Results for point defects in crystals that contain silicon: change in volume per atom, density of states near the Fermi level and distance to the site's neighbours

This table contains 15 point defects in crystals that contain silicon together with their change in volume per atom, density of states near the Fermi level and distance to the site's neighbours. None of the values were taken from elsewhere, since I calculated all of them with PBEsol in the unnamed plane-wave code.

| crystal | crystal structure | defect | change in volume (%) | DOS within 0.4 eV of the Fermi level (states/eV per atom) | mean distance to neighbours (Å) |
|---|---|---|---|---|---|
| BaPtSi3 | I4mm | Sr-doped, cell of 25 atoms | -1.0 | 0.3 | 3.316 |
| Ti3WSi2Ge2 | Pm | Sb-doped, cell of 32 atoms | 1.9 | 0.6 | 2.871 |
| ZrTiSi4 | Amm2 | Hf-doped, cell of 30 atoms | 1.4 | 0.3 | 2.720 |
| HfSi2 | Cmcm | Ga-doped, cell of 30 atoms | 0.4 | 0.2 | 2.700 |
| SiSn | Cm | Sb-doped, cell of 32 atoms | 0.1 | 0.2 | 2.688 |
| PdPtSi2 | P2_1/m | Au-doped, −3% biaxial strain in the (010) plane, cell of 32 atoms | 0.8 | 0.2 | 2.668 |
| Ta2Si | I4/mcm | Pt-doped, cell of 24 atoms | 1.3 | 0.6 | 2.639 |
| TiCoSi | P-62m | Fe-doped, cell of 27 atoms | 0.1 | 0.7 | 2.594 |
| CoSi | CsCl type | 3.12% In | 2.2 | 0.7 | 2.583 |
| CoNiSi2 | Pmc2_1 | Sn-doped, cell of 32 atoms | 2.4 | 0.3 | 2.554 |
| CoAuSi2 | Pmn2_1 | 12.5% Cu | -1.5 | 0.4 | 2.538 |
| Mo5Si3 | I4/mcm | 5% V | -0.7 | 0.6 | 2.485 |
| LaIrSi3 | I4mm | Pd-doped, cell of 25 atoms | 0.2 | 0.3 | 2.420 |
| SiGeSn | P3m1 | 25% B | -6.0 | 0.2 | 2.280 |
| Si6GeC5 | Pmm2 | 8.33% Ga | 1.5 | 0.0 | 1.987 |

I also checked whether the change in volume per atom depends on the distance to the site's neighbours, but the values in the table show no clear link. Of all the crystals in the table, Sr-doped BaPtSi3 has the largest distance to the site's neighbours (3.316 Å) and Si6GeC5 with 8.33% Ga the smallest (1.987 Å).